Shear modulus, maximum zone-centre phonon frequency without LO shift and formation energy across crystals that contain scandium

The table lists shear modulus, maximum zone-centre phonon frequency without LO shift and formation energy for 11 crystals that contain scandium. All values were calculated with SevenNet-l3i5 in SevenNet.

| crystal | structure | shear modulus (GPa) | max. phonon at Γ, no LO shift (cm⁻¹) | formation energy (eV/atom) |
|---|---|---|---|---|
| Sc5AlN6 | P31m | 57.6 | 628.6 | -1.70 |
| Ba2ScSnO6 | Fm-3m | 66.6 | 681.3 | -2.54 |
| YSc4AlN6 | C2/m | 118.8 | 676.9 | -1.69 |
| Rb6ScAlO6 | Cm | 10.1 | 667.9 | -1.96 |
| Ba2ScHfO6 | Fm-3m | 68.3 | 734.9 | -3.10 |
| LaScAu2O4 | C2/m | 25.3 | 611.8 | -2.17 |
| ScIn5N6 | R3 | 46.3 | 550.4 | -0.22 |
| ScZn2Al3O8 | Cm | 69.0 | 700.2 | -2.61 |
| LiScNbS4 | P2/m | 22.1 | 354.5 | -1.37 |
| ScInO3 | Cm | 39.0 | 629.0 | -2.48 |
| BaSc2Si2O8 | P-3 | 23.2 | 997.9 | -3.12 |

The maximum zone-centre phonon frequency without LO shift and the formation energy tend to move in opposite directions. Crystals with a higher maximum zone-centre phonon frequency without LO shift mostly have a lower formation energy. YSc4AlN6 and LaScAu2O4 form an exception. YSc4AlN6 has a higher maximum zone-centre phonon frequency without LO shift (676.9 cm⁻¹ against 611.8 cm⁻¹). Its formation energy is higher all the same (-1.69 eV/atom against -2.17 eV/atom). A mean formation energy of -2.57 eV/atom holds for the 7 crystals that contain oxygen. The remaining ones average -1.25 eV/atom. No crystal here exceeds ScIn5N6 in formation energy, at -0.22 eV/atom. None falls below BaSc2Si2O8, at -3.12 eV/atom.